### Outward shift of the neighbours and density of states near the Fermi level of point defects in crystals that contain lanthanum

The following values of the outward shift of the neighbours and density of states near the Fermi level refer to 9 point defects in crystals that contain lanthanum and were obtained from r2SCAN calculations performed with VASP.

| crystal | crystal structure | defect | mean outward shift of neighbours (Å) | DOS within 0.4 eV of the Fermi level (states/eV per atom) |
|---|---|---|---|---|
| LaCo2B2 | I4/mmm | Co vacancy, cell of 24 atoms | -0.177 | 0.490 |
| La2BiO2 | I4/mmm | Bi vacancy, cell of 24 atoms | -0.036 | 0.219 |
| LaRhSi3 | I4mm | Rh vacancy, cell of 24 atoms | -0.023 | 0.335 |
| LaIn3 | Cu3Au type | In vacancy, cell of 31 atoms | -0.021 | 0.474 |
| LaAl2Ru2B | P4/mmm | Ru-on-Al antisite, cell of 24 atoms | -0.014 | 0.502 |
| LaSe | rock salt | La vacancy, cell of 31 atoms | -0.014 | 0.534 |
| NaLaNi4Si2 | P-6m2 | Ni vacancy (site 2 of 2), cell of 31 atoms | 0.001 | 0.597 |
| LaH2 | fluorite | H vacancy, cell of 47 atoms | 0.058 | 0.332 |
| LaSb | rock salt | Sb vacancy, cell of 31 atoms | 0.069 | 0.294 |

The outward shift of the neighbours ranges from -0.177 Å for the Co vacancy in LaCo2B2 to 0.069 Å for the Sb vacancy in LaSb. For this set of crystals, knowing the outward shift of the neighbours gives little indication of the density of states near the Fermi level.